**Table of density of states near the Fermi level and Fermi velocity for crystals of space group P4/mmm**

Scope: 16 crystals of space group P4/mmm. Quantities: density of states near the Fermi level and Fermi velocity. Method: LAK, run in VASP 6.6.1. The geometries used here come from an earlier relaxation with r2SCAN. The mean atomic mass is given for reference. It comes from the formula, not from the calculations.

| crystal | DOS within 0.2 eV of the Fermi level (states/eV per atom) | mean atomic mass (u) | mean Fermi velocity (×10⁵ m/s) |
|---|---|---|---|
| TiVN2 | 0.638 | 31.7 | 5.0 |
| ZrTiN2 | 0.421 | 41.8 | 7.2 |
| TiAlCo2 | 0.752 | 48.2 | 2.6 |
| TiAlCu2 | 0.460 | 50.5 | 6.0 |
| TiGa3 | 0.577 | 64.3 | 5.1 |
| TiAlAg2 | 0.479 | 72.6 | 6.2 |
| GaInAs2 | 0.343 | 83.6 | 9.4 |
| TiAg3 | 0.753 | 92.9 | 4.1 |
| TaWC2 | 0.382 | 97.2 | 8.8 |
| GaInSb2 | 0.442 | 107.0 | 9.8 |
| TiAlPt2 | 0.718 | 116.3 | 3.6 |
| HgCdSe2 | 0.268 | 117.7 | 5.2 |
| HgSnTeS | 0.256 | 119.7 | 7.9 |
| GaAgRe2 | 0.837 | 137.5 | 4.6 |
| GaInBi2 | 0.485 | 150.6 | 10.2 |
| Hg2Pt | 0.314 | 198.8 | 9.9 |

The Fermi velocity ranges from 2.6 ×10⁵ m/s for TiAlCo2 to 10.2 ×10⁵ m/s for GaInBi2. Most crystals with a higher Fermi velocity show a lower density of states near the Fermi level. The tendency does not hold for GaInBi2 and HgCdSe2. Although GaInBi2 has the higher Fermi velocity, 10.2 ×10⁵ m/s against 5.2 ×10⁵ m/s, its density of states near the Fermi level of 0.485 states/eV per atom is higher than the 0.268 states/eV per atom of HgCdSe2. For the 3 crystals that contain indium, the mean Fermi velocity is 9.8 ×10⁵ m/s, compared with 5.9 ×10⁵ m/s for the others. The Fermi velocity of TiGa3, 5.1 ×10⁵ m/s, is close to that of HgCdSe2, 5.2 ×10⁵ m/s. Their densities of states near the Fermi level differ clearly: 0.577 states/eV per atom against 0.268 states/eV per atom. For GaInAs2 9.4 ×10⁵ m/s, GaInSb2 9.8 ×10⁵ m/s, GaInBi2 10.2 ×10⁵ m/s, where one element moves down its group, each step raises the Fermi velocity.